Crystals that contain bismuth, calculated band gaps

The table lists the band gaps of 6 crystals that contain bismuth, calculated with rev-vdW-DF2 in CP2K. Structural relaxation preceded these calculations and was performed with r2SCAN. The column of mean atomic mass depends only on the formula of each crystal, not on the calculations.

```
crystal,structure,band gap (eV),mean atomic mass (u)
LiBiTeO6,Imma,0.33,48.83
NaBiF4,R-3m,4.57,51.33
Ga2In2Bi3As,Pmm2,0.00,133.87
BaRh2Bi2,I4/mmm,0.00,152.22
Sr2AlBiO6,Fm-3m,0.47,50.72
AuPdBi8,C222,0.00,197.52
```

The mean atomic mass tends to fall as the band gap rises across the table. Contrary to this tendency, the mean atomic mass of NaBiF4 (51.33 u) is higher than that of LiBiTeO6 (48.83 u), even though the band gap of NaBiF4 (4.57 eV) is larger than that of LiBiTeO6 (0.33 eV).